The following table contains the calculated elastic constant C12, transverse speed of sound and elastic constant C11 for 18 crystals of three elements. All values were obtained with PET-OMAD-S in UPET.

```
crystal	structure	C12 (GPa)	transverse speed of sound (km/s)	C11 (GPa)
AgPtRu3	R3m	195.4	2.72	443.5
Zr3Hf2N5	R-3m	139.4	3.77	429.1
Sc3AlN4	Pm-3m	112.2	6.25	418.6
Sc4GaN5	I4/mmm	60.4	5.61	402.4
AlCu2Ag	R3m	99.1	1.77	209.7
NaSnN	P6_3mc	37.6	2.86	162.6
Al2NiCu	P4/mmm	127.7	2.85	158.5
SrZn2Cu3	P6/mmm	52.1	2.20	109.9
SiGe2Pb	I-42d	42.1	2.10	80.4
Na2HgO2	I4/mmm	11.4	2.16	78.6
MgZn2Te3	P3m1	30.0	1.89	70.7
ZnCd2Te3	I-4m2	23.3	1.70	68.2
ZnHg3Te4	P-4m2	24.8	1.38	65.3
BaSrBi6	P4/mmm	38.0	1.40	63.3
CsPbCl3	cubic perovskite	8.2	1.54	59.5
In2BiAs	I-42d	34.6	1.66	57.1
Li6ZnS4	P6_3mc	42.1	2.39	56.9
ZnIn2S4	I-4	31.5	2.07	47.0
```

The elastic constant C12 tended to be higher where the elastic constant C11 was higher, with some exceptions. For Na2HgO2 and Li6ZnS4, the relation was reversed: Na2HgO2 had the higher elastic constant C11 (78.6 GPa, compared with 56.9 GPa), yet its elastic constant C12 (11.4 GPa) was lower than that of Li6ZnS4 (42.1 GPa).